A look at density, minimum direct gap, formation energy and volume per atom in crystals of three elements

None of the numbers below were measured. The density, minimum direct gap, formation energy and volume per atom of these 10 crystals of three elements were calculated with r2SCAN in VASP 6.6.1.

| crystal | structure | density (g/cm³) | minimum direct gap (eV) | formation energy (eV/atom) | volume per atom (Å³) |
|---|---|---|---|---|---|
| Mg2Sb2O7 | C2/m | 4.482 | 3.2 | -2.04 | 13.61 |
| Al7InN8 | Cmmm | 4.881 | 4.4 | -1.22 | 8.84 |
| ZnSiP2 | I-42d | 3.420 | 1.6 | -0.40 | 18.86 |
| ScBiO3 | R3c | 7.261 | 3.6 | -2.58 | 13.81 |
| Mg3Te2Se | P3m1 | 3.625 | 2.5 | -1.17 | 31.08 |
| Cs3NaH4 | Pmmm | 3.148 | 2.0 | -0.19 | 28.07 |
| NaBiTe2 | R-3m | 6.136 | 1.7 | -0.65 | 32.96 |
| GeSnO4 | P321 | 3.448 | 2.9 | -1.55 | 20.49 |
| CaCO3 | Ama2 | 2.701 | 5.6 | -2.41 | 12.31 |
| NaLi2Sb | Heusler | 3.348 | 2.4 | -0.71 | 19.67 |

The volume per atom generally moves against the minimum direct gap. Crystals with a larger minimum direct gap mostly show a smaller volume per atom, even if not all of them do. Not every crystal fits. Mg3Te2Se has a minimum direct gap of 2.5 eV and ZnSiP2 one of 1.6 eV, so the minimum direct gap of Mg3Te2Se is larger. Yet the volume per atom of Mg3Te2Se is larger: 31.08 Å³ against 18.86 Å³. The 3 crystals that contain sodium have a mean volume per atom of 26.90 Å³, compared with 17.00 Å³ for the rest.